This memo reports mean nearest-neighbour distance and ionisation energy for 14 films that contain gallium. All values come from PBEsol calculations in VASP.

| crystal | crystal structure | film | mean nearest-neighbour distance (Å) | ionisation energy (eV) |
|---|---|---|---|---|
| Ga2SiGeO7(010) | Cm | 12.4 Å | 1.730 | 7.663 |
| AlGaPN(11-20) | P3m1 | 3.5 Å | 1.919 | 5.667 |
| GaP(110) | zinc blende | 3.8 Å | 2.282 | 5.572 |
| Al2GaInP4(11-20) | P3m1 | 7.8 Å | 2.350 | 5.636 |
| Al3Ga2As2P3(010) | Cm | 5.9 Å | 2.362 | 5.432 |
| Ga2InAs2P(11-20) | P3m1 | 4.0 Å | 2.386 | 5.337 |
| GaIn2AsP2(010) | Imm2 | 12.3 Å | 2.437 | 4.971 |
| Ga3Sb2P(010) | Imm2 | 12.5 Å | 2.452 | 4.516 |
| Ga3SbAs2(100) | Imm2 | 6.2 Å | 2.480 | 4.862 |
| Al4GaSb2As3(11-20) | R3m | 6.2 Å | 2.513 | 5.095 |
| Ga2BiAs(110) | – | 9 Å, As at the surface | 2.556 | 4.544 |
| Al4GaSb4P(11-20) | R3m | 6.4 Å | 2.567 | 4.988 |
| GaSb(110) | zinc blende | 17.3 Å | 2.640 | 4.461 |
| GaInSb2(11-20) | R3m | 4.5 Å | 2.660 | 4.851 |

The ionisation energy ranges from 4.461 eV for GaSb(110) up to 7.663 eV for Ga2SiGeO7(010). A higher ionisation energy usually goes with a smaller mean nearest-neighbour distance in this set. Al4GaSb4P(11-20) and Ga3Sb2P(010) go the other way. Al4GaSb4P(11-20) has the higher ionisation energy, 4.988 eV against 4.516 eV, and still its mean nearest-neighbour distance is larger, 2.567 Å against 2.452 Å. The ionisation energy hardly separates AlGaPN(11-20) (5.667 eV) from Al2GaInP4(11-20) (5.636 eV), while the mean nearest-neighbour distance does: 1.919 Å against 2.350 Å.